## Table of maximum gap near the Fermi level and distance to the site's neighbours for lead-doped crystals

Listed here are 6 lead-doped crystals with their maximum gap near the Fermi level and distance to the site's neighbours, as calculated with r2SCAN in the unnamed code.

```json
[
  {"crystal": "La2ScInO6", "crystal structure": "P2_1/c", "defect": "Pb-doped, cell of 40 atoms", "max. gap near the Fermi level (eV)": 1.9, "mean distance to neighbours (Å)": 2.29},
  {"crystal": "AlCuS2", "crystal structure": "I-42d", "defect": "Pb-doped, cell of 32 atoms", "max. gap near the Fermi level (eV)": 1.7, "mean distance to neighbours (Å)": 2.65},
  {"crystal": "InAgS2", "crystal structure": "I-42d", "defect": "Pb-doped, cell of 32 atoms", "max. gap near the Fermi level (eV)": 0.6, "mean distance to neighbours (Å)": 2.69},
  {"crystal": "GaIn2AsP2", "crystal structure": "Cm", "defect": "Pb-doped, cell of 36 atoms", "max. gap near the Fermi level (eV)": 0.4, "mean distance to neighbours (Å)": 2.72},
  {"crystal": "AlAs", "crystal structure": "zinc blende", "defect": "Pb-doped, cell of 54 atoms", "max. gap near the Fermi level (eV)": 0.9, "mean distance to neighbours (Å)": 2.73},
  {"crystal": "AlSb", "crystal structure": "zinc blende", "defect": "Pb-doped, cell of 54 atoms", "max. gap near the Fermi level (eV)": 0.4, "mean distance to neighbours (Å)": 2.93}
]
```

The largest distance to the site's neighbours in the table belongs to Pb-doped AlSb (2.93 Å), the smallest to Pb-doped La2ScInO6 (2.29 Å). I see a general tendency for the maximum gap near the Fermi level to be smaller in crystals whose distance to the site's neighbours is larger. Pb-doped AlAs has a larger distance to the site's neighbours than Pb-doped InAgS2 (2.73 Å against 2.69 Å), yet its maximum gap near the Fermi level is larger: 0.9 eV against 0.6 eV. Among the crystals that contain indium, 3 in all, the distance to the site's neighbours averages 2.57 Å. The remaining crystals average 2.77 Å.